This table covers 11 films that contain germanium and gives mean nearest-neighbour distance, density of states near the Fermi level and work function for each. The values come from PBEsol calculations run in GPAW 26.7.0.

```
crystal          crystal structure                     film  mean nearest-neighbour distance (Å)  DOS within 0.2 eV of the Fermi level (states/eV per atom)  work function (eV)
Si2GeC(10-10)               P6_3mc                    5.9 Å                                2.015                                                      0.436                4.65
NiGe(100)                     Pnma                    7.9 Å                                2.349                                                      0.562                4.70
CoPdGe2(001)                  P2_1                   14.6 Å                                2.401                                                      0.563                4.59
PdPtSiGe(100)               Pmn2_1                    5.3 Å                                2.408                                                      0.454                4.70
Si2Ge3Pb(010)                 Imm2                   12.2 Å                                2.470                                                      0.202                4.73
WSiGe(001)                    Cmcm                   11.5 Å                                2.561                                                      0.631                4.43
Ta3Si5Ge(001)                    –  13 Å, Si at the surface                                2.576                                                      0.643                4.29
Ta5Si4Ge6(0001)                  –  11 Å, Si at the surface                                2.578                                                      0.668                4.39
WGe2(110)                   I4/mmm                    9.4 Å                                2.580                                                      0.638                4.47
MoSiGe(100)                   I4mm                    8.1 Å                                2.580                                                      0.638                4.80
TiNbGe2(100)                  Cmmm                    7.2 Å                                2.609                                                      0.941                4.11
```

The highest density of states near the Fermi level belongs to TiNbGe2(100) (0.941 states/eV per atom), and the lowest density of states near the Fermi level to Si2Ge3Pb(010) (0.202 states/eV per atom). Sort the rows by density of states near the Fermi level, and the mean nearest-neighbour distance mostly rises along with it. One exception is NiGe(100). Its density of states near the Fermi level is higher than that of Si2Ge3Pb(010), 0.562 states/eV per atom against 0.202 states/eV per atom. Yet its mean nearest-neighbour distance is smaller, 2.349 Å against 2.470 Å.